The following data cover 11 crystals of four elements. Their Debye temperature, mean nearest-neighbour distance and Poisson's ratio were calculated with PET-OMAD-S, using UPET.

| crystal | elastic Debye temperature (K) | mean nearest-neighbour distance (Å) | Poisson's ratio |
|---|---|---|---|
| Sc2AlInN4 (P3m1) | 455.8 | 2.021 | 0.36 |
| Li4Al3GaC4 (P-43m) | 953.0 | 2.115 | 0.14 |
| AlB2SbAs2 (P3m1) | 417.1 | 2.201 | 0.25 |
| HfNb3CN3 (Pm-3m) | 599.8 | 2.212 | 0.26 |
| Al3InAs3P (Pmm2) | 336.5 | 2.432 | 0.28 |
| ZnHgSeS (P3m1) | 205.7 | 2.442 | 0.34 |
| ZnAlInSe4 (I-4) | 234.1 | 2.447 | 0.25 |
| Mg4Te2SeS (R3m) | 218.0 | 2.595 | 0.35 |
| Al2Ga5In3Sb10 (Pm) | 225.0 | 2.672 | 0.28 |
| Sc3SbTe5Se (Cm) | 194.5 | 2.820 | 0.21 |
| GePb4TeSe4 (R3m) | 182.0 | 2.976 | 0.29 |

Where the mean nearest-neighbour distance is larger, the Debye temperature is generally lower. Compare Al2Ga5In3Sb10 with ZnHgSeS: the mean nearest-neighbour distance is 2.672 Å for Al2Ga5In3Sb10 and 2.442 Å for ZnHgSeS, so larger for Al2Ga5In3Sb10, whereas the Debye temperature of Al2Ga5In3Sb10, 225.0 K, is higher than that of ZnHgSeS, 205.7 K. The mean nearest-neighbour distance ranges from 2.021 Å for Sc2AlInN4 to 2.976 Å for GePb4TeSe4.